Results: surface energy, density of states near the Fermi level and work function of films that contain nickel

For 16 films that contain nickel, we calculated the surface energy, density of states near the Fermi level and work function with PBE in VASP 6.6.1, and the results are collected below.

```
crystal          crystal structure    film  surface energy (J/m²)  DOS within 0.2 eV of the Fermi level (states/eV per atom)  work function (eV)
NiPd2RuGe2(001)              P-4m2   6.5 Å                    1.1                                                      1.183               4.648
ZrAlNi(10-10)                P-62m  11.9 Å                    2.1                                                      0.718               3.695
Co5NiRu(010)                    Cm   3.8 Å                    2.4                                                      1.601               4.392
NiPdSi2(010)                Pmn2_1  10.9 Å                    1.6                                                      0.348               4.743
Zr2NiPt(010)                P2_1/m   8.4 Å                    1.8                                                      0.906               3.936
CoNiW2(110)                   Pmmm  10.9 Å                    2.6                                                      0.934               5.087
NiPtSiGe(010)               P2_1/m   5.3 Å                    1.4                                                      0.518               4.639
BaNiCuAs2(100)               I-4m2   4.2 Å                    0.6                                                      0.596               4.415
BaNi2P2(101)                I4/mmm   7.5 Å                    0.7                                                      0.755               4.035
NiPdGe(001)                 P4/nmm   6.3 Å                    1.0                                                      0.131               4.406
NiSi(010)                     Pmmn   8.2 Å                    1.6                                                      0.321               4.854
Ni3Pd2(100)                   C2/m  11.2 Å                    1.8                                                      1.649               4.841
AlNi(110)                CsCl type  12.3 Å                    1.6                                                      0.493               4.777
Ni2SiGe(100)                Pmn2_1   6.8 Å                    1.6                                                      0.452               4.601
AlNiPdBi(100)               Pmn2_1  12.5 Å                    0.9                                                      0.473               4.371
CoNiSi4(11-20)                R-3m   3.8 Å                    1.4                                                      0.506               4.637
```

Knowing the surface energy of a crystal in this table tells one little about its work function.